**Films with (100) faces: computed surface energy and electron affinity**

Below you will find surface energy and electron affinity of 10 films with (100) faces. The numbers come from PBEsol calculations run in GPAW with local orbitals.

```json
[
  {"crystal": "NaInTeSe(100)", "crystal structure": "C2/m", "film": "12.0 Å", "surface energy (J/m²)": 0.21, "electron affinity (eV)": 4.15},
  {"crystal": "In2TeS(100)", "crystal structure": "Pmn2_1", "film": "8.4 Å", "surface energy (J/m²)": 0.37, "electron affinity (eV)": 4.31},
  {"crystal": "In2BSb3(100)", "crystal structure": "Imm2", "film": "6.3 Å", "surface energy (J/m²)": 0.52, "electron affinity (eV)": 4.41},
  {"crystal": "ZrTiO4(100)", "crystal structure": "Pmn2_1", "film": "7.8 Å", "surface energy (J/m²)": 0.52, "electron affinity (eV)": 3.67},
  {"crystal": "LiGaS2(100)", "crystal structure": "Pna2_1", "film": "9.8 Å", "surface energy (J/m²)": 0.60, "electron affinity (eV)": 3.50},
  {"crystal": "TiO2(100)", "crystal structure": "I4_1/amd", "film": "3.8 Å", "surface energy (J/m²)": 0.63, "electron affinity (eV)": 4.91},
  {"crystal": "Al3Sb2P(100)", "crystal structure": "Imm2", "film": "10.5 Å", "surface energy (J/m²)": 0.71, "electron affinity (eV)": 4.40},
  {"crystal": "ZnO(100)", "crystal structure": "P4_2/mnm", "film": "11.0 Å", "surface energy (J/m²)": 0.83, "electron affinity (eV)": 4.83},
  {"crystal": "TiSiO4(100)", "crystal structure": "Cmmm", "film": "12.5 Å", "surface energy (J/m²)": 0.92, "electron affinity (eV)": 6.50},
  {"crystal": "NbCo2SbS2(100)", "crystal structure": "Pmn2_1", "film": "3.6 Å", "surface energy (J/m²)": 1.09, "electron affinity (eV)": 4.53}
]
```

Sorting by electron affinity mostly sorts by surface energy as well: crystals with a larger electron affinity generally show a higher surface energy. In2TeS(100) goes against this: its electron affinity is larger than that of LiGaS2(100) (4.31 eV against 3.50 eV), yet its surface energy is lower (0.37 J/m² against 0.60 J/m²). Of all the crystals listed, NbCo2SbS2(100) has the highest surface energy (1.09 J/m²) and NaInTeSe(100) the lowest (0.21 J/m²). If we split the table, the 3 crystals that contain indium come to 0.37 J/m² on average for surface energy, and the remaining ones to 0.76 J/m².